Results for films with (001) faces that contain phosphorus: surface energy, work function, mean nearest-neighbour distance and density of states near the Fermi level

For 8 films with (001) faces that contain phosphorus, the surface energy, work function, mean nearest-neighbour distance and density of states near the Fermi level were calculated with PBEsol using the unnamed code, and the results are collected in the table below.

```
crystal       crystal structure    film  surface energy (J/m²)  work function (eV)  mean nearest-neighbour distance (Å)  DOS within 0.2 eV of the Fermi level (states/eV per atom)
YP(001)               rock salt  11.2 Å                  0.851                 4.1                                 2.76                                                       0.09
InP(001)              rock salt   8.2 Å                  0.536                 4.9                                 2.69                                                       0.57
NbPSe(001)                 Immm  18.6 Å                  1.196                 5.0                                 2.51                                                       0.51
ZrVP(001)                  Pnma   7.8 Å                  2.534                 3.9                                 2.48                                                       0.83
ZrRuP(001)                 Pnma   3.6 Å                  2.369                 3.4                                 2.39                                                       0.67
LuNi4P2(001)           P4_2/mnm   7.1 Å                  2.162                 4.5                                 2.28                                                       0.86
NbNi4P2(001)           P4_2/mnm   7.0 Å                  2.342                 4.8                                 2.25                                                       0.79
CuPSe(001)                 Pnma   8.0 Å                  1.130                 5.1                                 2.22                                                       0.53
```

Of the crystals in the table, ZrVP(001) has the highest surface energy (2.534 J/m²) and InP(001) the lowest surface energy (0.536 J/m²). Crystals with a higher surface energy tend to have a higher density of states near the Fermi level as well, although the trend is not perfect. NbPSe(001) and InP(001) go against this tendency. The surface energy is higher for NbPSe(001) (1.196 J/m²) than for InP(001) (0.536 J/m²), whereas the density of states near the Fermi level of NbPSe(001), 0.51 states/eV per atom, is lower than that of InP(001), 0.57 states/eV per atom.